We calculate the maximum atomic spin moment, lattice parameter b and volume per atom of 10 crystals of space group Pbcm that contain silicon with PBE in VASP and collect the values in the table below. We obtain the mean atomic mass from the formula, not from the calculations.

| crystal | max. spin moment of an atom (μB) | mean atomic mass (u) | b (Å) | volume per atom (Å³) |
|---|---|---|---|---|
| VFeCoSi2 | 1.03 | 44.4 | 6.908 | 11.83 |
| VFe2Si2 | 1.48 | 43.8 | 7.011 | 11.92 |
| TaMn2Si2 | 1.64 | 69.4 | 7.093 | 12.86 |
| HfFeCoSi2 | 0.00 | 69.9 | 6.964 | 13.03 |
| HfMn2Si2 | 1.93 | 68.9 | 7.134 | 13.55 |
| ScMn2Si2 | 2.27 | 42.2 | 7.213 | 13.77 |
| HfCr2Si2 | 0.68 | 67.7 | 7.337 | 13.95 |
| HfV2Si2 | 0.00 | 67.3 | 7.666 | 14.97 |
| Hf2MnGa2Si | 3.16 | 96.6 | 7.858 | 17.08 |
| Y3Co2Si2 | 0.00 | 63.0 | 7.605 | 18.93 |

The table shows a tendency for the volume per atom to increase with the lattice parameter b. VFe2Si2 and HfFeCoSi2 go against this tendency: VFe2Si2 has the larger lattice parameter b (7.011 Å against 6.964 Å), yet its volume per atom is smaller (11.92 Å³ against 13.03 Å³).